### Calculated maximum zone-centre phonon frequency without LO shift and density for a set of crystals that contain molybdenum

This screening covered 8 crystals that contain molybdenum. Their maximum zone-centre phonon frequency without LO shift and density were computed with PBE in VASP and are collected in the table.

```
crystal             max. phonon at Γ, no LO shift (cm⁻¹)  density (g/cm³)
MoTeO6 (P4mm)                                        923             4.73
NaMo3S3 (P6_3/m)                                     351             4.85
WMoO6 (P4/mmm)                                       967             5.57
ReMoO6 (P4mm)                                        915             5.67
TiMoN2 (Imm2)                                        611             7.22
ZrMoN2 (P-3m1)                                       540             7.99
NbMo3 (Cu3Au type)                                   241             9.49
NbW2Mo (Pm)                                          250            14.04
```

In this set, a higher maximum zone-centre phonon frequency without LO shift generally comes with a lower density, although the relation is not strict. The rule does not hold for every pair. Although ReMoO6 has the higher maximum zone-centre phonon frequency without LO shift (915 cm⁻¹, compared with 351 cm⁻¹ for NaMo3S3), its density of 5.67 g/cm³ is higher than the 4.85 g/cm³ of NaMo3S3.